Computed Fermi velocity and density of states near the Fermi level for a set of crystals of space group F-43m that contain gold

The table below lists the Fermi velocity and density of states near the Fermi level of 11 crystals of space group F-43m that contain gold, calculated with PBEsol in FLEUR. Structural relaxation was carried out beforehand with a different method, r2SCAN. The mean atomic mass is determined by the formula of each crystal and is therefore independent of the calculations.

```
crystal,mean Fermi velocity (×10⁵ m/s),mean atomic mass (u),DOS within 0.2 eV of the Fermi level (states/eV per atom)
Cu2AuSb,5.573,111,0.49
Ag2AuGe,10.622,121,0.19
Zn2AuGe,9.664,100,0.47
InCoAgAu,3.112,120,1.07
InAgAuPd,11.372,132,0.33
Li2AuGe,9.688,71,0.26
Li2AuSn,10.518,82,0.25
Sc2AuSn,1.386,101,1.97
Ag2AuSn,9.918,133,0.24
InNiAgAu,8.251,120,0.44
Na2AuSn,7.473,90,0.35
```

In the majority of cases, the crystals of higher density of states near the Fermi level are those of lower Fermi velocity. InAgAuPd and Ag2AuSn go against this tendency. InAgAuPd has the higher density of states near the Fermi level of the two (0.33 states/eV per atom against 0.24 states/eV per atom). Yet its Fermi velocity is higher: 11.372 ×10⁵ m/s against 9.918 ×10⁵ m/s. The highest density of states near the Fermi level in the table belongs to Sc2AuSn, with 1.97 states/eV per atom. At the other end of the range lies Ag2AuGe, with 0.19 states/eV per atom.